Computed net spin moment per atom and surface energy of films with (001) faces

For 9 films with (001) faces, the net spin moment per atom and surface energy were calculated with PBE in GPAW 26.7.0 and collected in the table below.

<table>
<tr><th>crystal</th><th>crystal structure</th><th>film</th><th>net moment per atom (μB)</th><th>surface energy (J/m²)</th></tr>
<tr><td>Mn2SiGe(001)</td><td>P2_1</td><td>4.6 Å</td><td>1.2</td><td>1.46</td></tr>
<tr><td>Co(001)</td><td>fcc</td><td>19.4 Å</td><td>1.7</td><td>2.52</td></tr>
<tr><td>VCr2Te4(001)</td><td>C2/m</td><td>6.1 Å</td><td>0.7</td><td>0.67</td></tr>
<tr><td>MnS2(001)</td><td>Pa-3</td><td>11.0 Å</td><td>0.7</td><td>0.80</td></tr>
<tr><td>NaMnF4(001)</td><td>P2_1/c</td><td>11.2 Å</td><td>0.7</td><td>0.24</td></tr>
<tr><td>MnTe2(001)</td><td>Pa-3</td><td>10.1 Å</td><td>1.1</td><td>0.33</td></tr>
<tr><td>FeCoNi(001)</td><td>P2/m</td><td>6.1 Å</td><td>1.7</td><td>2.05</td></tr>
<tr><td>NiO(001)</td><td>rock salt</td><td>12.6 Å</td><td>0.8</td><td>0.65</td></tr>
<tr><td>Fe2CoNi(001)</td><td>Cmcm</td><td>6.2 Å</td><td>2.0</td><td>2.03</td></tr>
</table>

In most pairs of crystals, the one with the larger net spin moment per atom also had the higher surface energy. An example that did not follow was MnTe2(001) against MnS2(001). The net spin moment per atom was 1.1 μB for MnTe2(001) and 0.7 μB for MnS2(001), yet the surface energy of MnTe2(001) (0.33 J/m²) was lower than that of MnS2(001) (0.80 J/m²). The surface energy was highest for Co(001) and lowest for NaMnF4(001), with values of 2.52 J/m² and 0.24 J/m².